Calculations with HISS+SOC in the unnamed plane-wave code were carried out for 8 crystals of three elements. The resulting band gaps are summarized in the table. The crystal structures had previously been relaxed with HSE06. Unlike the other quantities, the mean atomic mass was not calculated but derived from the formula.

```
crystal	band gap (eV)	mean atomic mass (u)
NbGaO4 (P2/c)	5.57	37.8
BaTiO3 (Amm2)	4.60	46.6
TaGaO4 (P2/c)	6.06	52.4
BiVO4 (I4_1/amd)	4.05	54.0
Hf2CN4 (P-3m1)	4.08	60.7
GaAlAs2 (I-42d)	2.23	61.6
Bi2SeO6 (Ccce)	3.55	65.9
Lu2GeTe (I-42d)	1.12	137.5
```

Across the table, a higher mean atomic mass mostly coincides with a smaller band gap. One deviation is seen for TaGaO4 compared with NbGaO4: the mean atomic mass is higher for TaGaO4 (52.4 u) than for NbGaO4 (37.8 u), whereas the band gap of TaGaO4 (6.06 eV) is larger than that of NbGaO4 (5.57 eV). The band gap is largest for TaGaO4 (6.06 eV) and smallest for Lu2GeTe (1.12 eV). A mean band gap of 4.77 eV is obtained for the 5 crystals that contain oxygen, and one of 2.48 eV for the rest.